The table below lists the basal-plane phonon-limited resistivity at 300 K, electron–phonon coupling constant and mean nearest-neighbour distance of 13 crystals that contain carbon, all calculated at the PBEsol level with the unnamed code.

\begin{tabular}{lrrrr}
\hline
crystal & structure & basal-plane phonon-limited resistivity at 300 K (μΩ cm) & electron–phonon coupling λ & mean nearest-neighbour distance (Å) \\
\hline
Zr3HfC4 & P4/mmm & 17.4 & 0.2 & 2.3165 \\
ZrVC2 & P-6m2 & 46.6 & 0.3 & 2.1199 \\
Ta2C & P-31m & 33.4 & 0.3 & 2.1670 \\
TaAlMoC & P-6m2 & 15.6 & 0.3 & 2.2919 \\
TaAlMoC & P6\_3mc & 13.9 & 0.4 & 2.2814 \\
Nb2GaC & P6\_3/mmc & 16.9 & 0.4 & 2.3290 \\
Ti2NbC3 & P-3m1 & 19.6 & 0.5 & 2.1679 \\
TaNbC2 & P-4m2 & 20.2 & 0.6 & 2.0751 \\
HfTiCO & P4/mmm & 17.4 & 0.7 & 2.1914 \\
TaNbC2 & P-3m1 & 39.3 & 0.7 & 2.2578 \\
HfNbCN & P4/mmm & 17.4 & 0.8 & 2.2331 \\
Ta3NbC4 & P4/mmm & 16.2 & 0.8 & 2.2115 \\
TaMoCO & P3m1 & 49.4 & 1.4 & 2.1644 \\
\hline
\end{tabular}

On the whole, crystals with a larger mean nearest-neighbour distance have a lower basal-plane phonon-limited resistivity at 300 K, though the tendency is not without exceptions. Compare Zr3HfC4 with Ta3NbC4: the mean nearest-neighbour distance is larger for Zr3HfC4 (2.3165 Å, against 2.2115 Å), whereas the basal-plane phonon-limited resistivity at 300 K is higher (17.4 μΩ cm, against 16.2 μΩ cm).

Likewise, Nb2GaC has a larger mean nearest-neighbour distance than TaAlMoC (P6_3mc) (2.3290 Å and 2.2814 Å respectively), but the basal-plane phonon-limited resistivity at 300 K of Nb2GaC, at 16.9 μΩ cm, is higher than that of TaAlMoC (P6_3mc), at 13.9 μΩ cm. The extremes of mean nearest-neighbour distance are found in Nb2GaC (2.3290 Å) and TaNbC2 (P-4m2) (2.0751 Å).